Table of volume per atom, maximum zone-centre phonon frequency without LO shift and minimum optical phonon frequency for crystals that contain zinc

UPET calculations with PET-MAD-S 1.6 supplied the volume per atom, maximum zone-centre phonon frequency without LO shift and minimum optical phonon frequency of the 13 crystals that contain zinc tabulated below. Being fixed by the formula, the mean atomic mass is listed for reference and was not calculated.

| crystal | structure | volume per atom (Å³) | max. phonon at Γ, no LO shift (cm⁻¹) | mean atomic mass (u) | min. optical phonon at Γ (cm⁻¹) |
|---|---|---|---|---|---|
| Zn2SnTe3 | I4/mmm | 26.4 | 133.64 | 105 | -68.24 |
| SrZn2 | cubic Laves | 22.5 | 135.03 | 73 | 51.81 |
| Zn6Bi3As | R-3m | 25.3 | 180.07 | 109 | -41.25 |
| ZnPbTe2 | I4/mcm | 28.8 | 189.74 | 132 | -55.18 |
| Zn6Sb3As | R-3m | 23.5 | 189.78 | 83 | -39.67 |
| ZnSnSb2 | I-42d | 31.4 | 203.77 | 107 | 56.84 |
| Mg3ZnHg2Te6 | P3m1 | 33.5 | 281.45 | 109 | 13.77 |
| MgZn3Bi2S | P4/mmm | 25.5 | 287.00 | 96 | -157.12 |
| LuZnAgP2 | P3m1 | 18.6 | 307.42 | 82 | 74.44 |
| ZnAl7 | R-3m | 15.7 | 332.78 | 32 | 52.19 |
| ZnAu2SiS4 | I-42m | 20.3 | 482.61 | 77 | -70.36 |
| Zn2Be2SeS3 | P3m1 | 17.7 | 623.64 | 40 | 56.97 |
| ZnSiO3 | R3c | 8.4 | 834.95 | 28 | 124.77 |

Crystals with a larger volume per atom tend to have a higher mean atomic mass as well. Zn2SnTe3 runs against this tendency: its volume per atom of 26.4 Å³ is larger than that of Zn6Bi3As (25.3 Å³), yet its mean atomic mass, 105 u, is lower than the 109 u of Zn6Bi3As. In the comparison of SrZn2 with LuZnAgP2, too, the tendency does not hold. With 22.5 Å³, SrZn2 has the larger volume per atom of the two (LuZnAgP2: 18.6 Å³), yet its mean atomic mass of 73 u is lower than the 82 u found for LuZnAgP2. Of the crystals listed, Mg3ZnHg2Te6 has the largest volume per atom, 33.5 Å³, and ZnSiO3 the smallest, 8.4 Å³.

Where a phonon frequency in the table is negative, it should be read as imaginary. The structure in that case is not stable in this form.